Outward shift of the neighbours and maximum gap near the Fermi level of point defects in crystals that contain sulfur

PBE calculations in VASP supplied the outward shift of the neighbours and maximum gap near the Fermi level of the 19 point defects in crystals that contain sulfur in the following table.

```
crystal     crystal structure                                                                defect  mean outward shift of neighbours (Å)  max. gap near the Fermi level (eV)
SnSeS                    Imma                                          Se vacancy, cell of 23 atoms                                  0.13                                 0.2
Pb2SeS                   R-3m                                    Se-on-S antisite, cell of 28 atoms                                  0.06                                 0.4
Cd4TeSe2S                P3m1                            Se vacancy (site 1 of 2), cell of 31 atoms                                 -0.21                                 0.5
Tl2SnAs2S6                P-3                                           S vacancy, cell of 32 atoms                                 -0.35                                 0.5
Zn2TeS                    R3m                                   Zn-on-Te antisite, cell of 28 atoms                                 -0.16                                 0.6
Pb3TeSeS                 P3m1                                    S-on-Se antisite, cell of 24 atoms                                 -0.05                                 0.6
Zn4TeSeS2                  Pm                                   Zn-on-Te antisite, cell of 32 atoms                                 -0.11                                 0.7
PtS2                        –                             S-on-Pt antisite, sheet, cell of 36 atoms                                  0.06                                 0.9
WSeS                        –                     Se vacancy (site 3 of 3), sheet, cell of 26 atoms                                 -0.04                                 1.2
MgS                 rock salt                                           S vacancy, cell of 31 atoms                                 -0.07                                 1.3
Na2ZnS2                  Ibam                                   Zn-on-Na antisite, cell of 30 atoms                                 -0.04                                 1.3
Zn5CdS6                  P3m1                             S vacancy (site 3 of 6), cell of 35 atoms                                 -0.11                                 1.4
Mg2SeS                  F-43m                                           S vacancy, cell of 31 atoms                                 -0.13                                 1.5
ZrHf2S6                     –                     S vacancy (next to 3 Hf), sheet, cell of 26 atoms                                  0.34                                 1.5
CdS                  wurtzite                                           S vacancy, cell of 35 atoms                                 -0.26                                 1.5
LiAuS                    Fddd                                           S vacancy, cell of 23 atoms                                 -0.05                                 1.7
Zn2SeS                   P3m1  Se vacancy, −3% biaxial strain in the (0001) plane, cell of 35 atoms                                 -0.26                                 1.7
MgZn2CdS4                P3m1                                   Zn-on-Cd antisite, cell of 32 atoms                                 -0.15                                 1.9
Sr4Se3S                 Pm-3m                                           S vacancy, cell of 31 atoms                                  0.05                                 2.0
```

No crystal in the table exceeds the S vacancy in Sr4Se3S in maximum gap near the Fermi level (2.0 eV), and none falls below the Se vacancy in SnSeS (0.2 eV). As far as this table goes, the outward shift of the neighbours does not follow the maximum gap near the Fermi level in any clear way. Averaged over the 4 crystals that contain tellurium, the maximum gap near the Fermi level is 0.6 eV, against 1.3 eV for the others.